## Table of net spin moment per atom and density of states near the Fermi level for crystals that contain cobalt

Calculations with PBE in VASP gave the net spin moment per atom and density of states near the Fermi level of 11 crystals that contain cobalt. These values are collected in the table.

| crystal | structure | net moment per atom (μB) | DOS within 0.2 eV of the Fermi level (states/eV per atom) |
|---|---|---|---|
| La2AlCo2As | P4mm | 0.14 | 0.7 |
| Nb3CoAgMo3 | R3 | 0.17 | 1.1 |
| Co3W | Cu3Au type | 0.19 | 0.6 |
| Co2Cu3AgSn2 | Amm2 | 0.21 | 0.7 |
| Ga2Co3Sn2 | Cm | 0.30 | 0.9 |
| Mg2CoGeO4 | R3m | 0.38 | 0.4 |
| Co2CuRu3 | Pm | 0.48 | 1.3 |
| Co5Cu2Ag | Pm | 1.05 | 1.0 |
| Fe2Co4SiPb | R-3m | 1.18 | 0.6 |
| MnFe2Co | P4/mmm | 1.93 | 1.0 |
| FeCo | Cmme | 2.15 | 1.0 |

The density of states near the Fermi level and the net spin moment per atom are not clearly related here. Averaged over the 3 crystals that contain iron, the net spin moment per atom is 1.75 μB. Averaged over the others, it is 0.36 μB.